## Crystals of four elements: calculated effective hole mass and band gap

The table below lists the effective hole mass and band gap of 6 crystals of four elements, calculated with LDA in SIESTA 5.4.2. All geometries come from an earlier relaxation with r2SCAN. Not all of these crystals are known to be makeable. Calculations of this kind do not settle the question, and some exist only on paper.

```
crystal      structure  hole mass (mₑ)  band gap (eV)
Ba3MgNb2O9       P-3m1             1.2           2.71
Rb2KAsF6         Fm-3m             1.9           4.39
Al3GaCd2Se8         C2             0.4           1.73
MgCd4Te4S           Cm             0.2           0.76
Zr2HfPb3S9        P3m1             0.8           0.54
Al4CdAs4S          R3m             0.3           1.49
```

The largest effective hole mass in the table belongs to Rb2KAsF6 (1.9 mₑ), the smallest to MgCd4Te4S (0.2 mₑ). By and large, effective hole mass increases along with band gap across these crystals. Compare Al4CdAs4S with Zr2HfPb3S9. The band gap of Al4CdAs4S is larger (1.49 eV against 0.54 eV), yet its effective hole mass (0.3 mₑ) is smaller than that of Zr2HfPb3S9 (0.8 mₑ). Splitting the table, the 3 crystals that contain cadmium average 0.3 mₑ in effective hole mass, while the remaining ones average 1.3 mₑ.